Crystals that contain niobium compared by refractive index, minimum direct gap, formation energy and minimum optical phonon frequency

For 12 crystals that contain niobium we calculated the refractive index, minimum direct gap, formation energy and minimum optical phonon frequency with r2SCAN+D3(BJ)-ATM, using the unnamed plane-wave code. The results are collected in the table below.

| crystal | structure | long-wavelength refractive index | minimum direct gap (eV) | formation energy (eV/atom) | min. optical phonon at Γ (cm⁻¹) |
|---|---|---|---|---|---|
| Sr2LaNbO6 | Fm-3m | 2.058 | 3.64 | −3.181 | −211.7 |
| Sr2NbInO6 | Fm-3m | 2.058 | 4.22 | −2.899 | −170.9 |
| Sr2ScNbO6 | Fm-3m | 2.118 | 3.29 | −3.446 | −153.6 |
| K2TaNbO6 | Fm-3m | 2.301 | 2.26 | −2.881 | −127.7 |
| Sr2NbGaO6 | Fm-3m | 2.091 | 3.83 | −3.016 | −97.2 |
| KLiNb2O6 | R3m | 2.162 | 3.01 | −2.749 | −66.8 |
| KNaNb2O6 | R3m | 2.206 | 2.73 | −2.770 | −53.7 |
| Sr2NbAlO6 | Fm-3m | 2.059 | 3.51 | −3.339 | 40.8 |
| NbAlO4 | Pbcn | 2.239 | 3.33 | −3.097 | 93.4 |
| CsKNb2O6 | R3m | 2.158 | 3.20 | −2.673 | 145.2 |
| RbKNb2O6 | R3m | 2.201 | 2.84 | −2.768 | 156.4 |
| KNbO3 | R3m | 2.221 | 3.60 | −2.809 | 187.6 |

The series Sr2NbAlO6 2.059, Sr2NbGaO6 2.091, Sr2NbInO6 2.058 replaces a single element by the next one down its group, yet the refractive index goes up at some steps and down at others. In most rows, a larger minimum direct gap is paired with a lower refractive index. Treat this as a tendency, not a rule. A counterexample: KNbO3 (minimum direct gap 3.60 eV, refractive index 2.221) and CsKNb2O6 (minimum direct gap 3.20 eV, refractive index 2.158). The minimum direct gap of KNbO3 is larger, yet its refractive index is higher. NbAlO4 and KLiNb2O6 form a further exception. NbAlO4 has 3.33 eV for its minimum direct gap and KLiNb2O6 has 3.01 eV, so the minimum direct gap of NbAlO4 is larger. Even so, NbAlO4 has a refractive index of 2.239, which is higher than the 2.162 of KLiNb2O6.

A reminder for anyone new to these tables: phonon frequencies printed as negative numbers are imaginary frequencies. Their presence tells us that the structure is not stable in this form.